**Volume per atom, formation energy and density of crystals of three elements**

The table below gives volume per atom, formation energy and density for 16 crystals of three elements. All values were obtained from PBEsol+D3 calculations carried out in SIESTA 5.4.2.

```
crystal      structure  volume per atom (Å³)  formation energy (eV/atom)  density (g/cm³)
Mg6SiGe2          Immm                21.137                     -0.2615             2.79
Al2SeS          P6_3mc                22.729                     -0.8202             3.01
Ge2Se6C           C222                30.105                      0.4339             3.87
Si2GeN4         P2_1/m                11.138                     -1.0297             3.94
GaAlAs2             Cm                22.872                     -0.3790             4.47
In2SeS          P6_3mc                26.936                     -0.5928             5.25
Ga4Sb3As         I-42m                27.078                     -0.1673             5.51
Ga5Sb4As           I-4                27.272                     -0.1538             5.54
In2TeSe         P6_3mc                31.725                     -0.3792             5.71
BiSbS3             R3m                23.852                     -0.4464             5.94
Zn2In2O5      P6_3/mmc                12.915                     -1.6584             6.29
SiSn3O8           C2/m                11.111                     -1.9197             6.38
ZnSnO3             R3c                11.314                     -1.6784             6.81
CdHg2S3             Cm                24.634                     -0.4642             6.85
LiHgAs    half-Heusler                20.116                     -0.3882             7.77
Hg4Te3S           Pmm2                31.288                     -0.1327             8.08
```

Within this table, the density and the formation energy show no clear relation. Although the density of Ge2Se6C (3.87 g/cm³) is close to that of Si2GeN4 (3.94 g/cm³), their formation energies differ clearly, at 0.4339 eV/atom and -1.0297 eV/atom. Averaged over the 3 crystals that contain mercury, the density is 7.57 g/cm³. For the remaining crystals, the average is 5.04 g/cm³. The highest density in the table belongs to Hg4Te3S (8.08 g/cm³), and the lowest to Mg6SiGe2 (2.79 g/cm³).